This table gathers longitudinal speed of sound and elastic constant C11 for 11 crystals that contain oxygen. All of them came from SevenNet-0 calculations run in SevenNet.

| crystal | structure | longitudinal speed of sound (km/s) | C11 (GPa) |
|---|---|---|---|
| ZnAgPO4 | I-4 | 4.11 | 84.1 |
| ZnIn2O4 | spinel | 5.57 | 184.3 |
| Sc2TiBiO6 | R3 | 5.78 | 216.6 |
| Li7HfO6 | R3 | 5.87 | 125.2 |
| MgZnGeSnO6 | R3 | 6.14 | 273.1 |
| MgZnGa4O8 | F-43m | 6.72 | 209.8 |
| CrFeO3 | R3c | 6.92 | 238.8 |
| TiMnO3 | R-3 | 6.92 | 247.6 |
| LaScO3 | cubic perovskite | 6.97 | 313.9 |
| Al3InO6 | R3 | 8.05 | 362.7 |
| SiCO4 | F-43m | 11.63 | 247.5 |

At one end of the range was Al3InO6, with an elastic constant C11 of 362.7 GPa. At the other was ZnAgPO4, with 84.1 GPa. Broadly, the crystals with the higher longitudinal speeds of sound were also those with the higher elastic constants C11. Not every pair followed this tendency. CrFeO3 had the higher longitudinal speed of sound (6.92 km/s against 6.14 km/s for MgZnGeSnO6), yet its elastic constant C11 was lower: 238.8 GPa against 273.1 GPa.